# Calculated mean nearest-neighbour distance and density for crystals that contain indium

Using VASP 6.6.1 and PBE, the mean nearest-neighbour distance and density were calculated for 14 crystals that contain indium, as listed in the table below. Keep in mind that the mean atomic mass comes straight from the formula, not from the calculations.

| crystal | structure | mean atomic mass (u) | mean nearest-neighbour distance (Å) | density (g/cm³) |
|---|---|---|---|---|
| ScZr3GaIn | P3m1 | 83.9 | 2.900 | 6.470 |
| AlGaIn2P4 | Fmm2 | 56.3 | 2.431 | 3.985 |
| AlGaIn2As4 | Fmm2 | 78.3 | 2.532 | 4.918 |
| Al3In3As2P4 | Cm | 58.3 | 2.442 | 3.960 |
| In2TeS | P4/mmm | 97.3 | 3.135 | 6.319 |
| Al2Ga2In4Sb3As5 | Cm | 87.0 | 2.583 | 4.991 |
| In3Ag | P4/mmm | 113.1 | 3.115 | 7.736 |
| Ga3In3AsP5 | Cm | 65.3 | 2.445 | 4.522 |
| In2GeTe2S2 | Imm2 | 88.8 | 2.619 | 5.502 |
| LuIn3 | Cu3Au type | 129.9 | 3.265 | 8.763 |
| AlGaIn2As2P2 | Pm | 67.3 | 2.470 | 4.467 |
| AlGa2InSe6 | R3 | 75.5 | 2.572 | 5.425 |
| InSb | rock salt | 118.3 | 3.074 | 6.765 |
| In2SbAs | Pmc2_1 | 106.6 | 2.732 | 5.364 |

In general, where the density is higher, the mean nearest-neighbour distance is larger too, with some exceptions. It does not hold for InSb and In2TeS. Here the crystal with the higher density, InSb (6.765 g/cm³ against 6.319 g/cm³), is also the one whose mean nearest-neighbour distance is smaller (3.074 Å against 3.135 Å). Looking at the mean nearest-neighbour distance, AlGaIn2P4 is at the low end of the table with 2.431 Å and LuIn3 at the high end with 3.265 Å.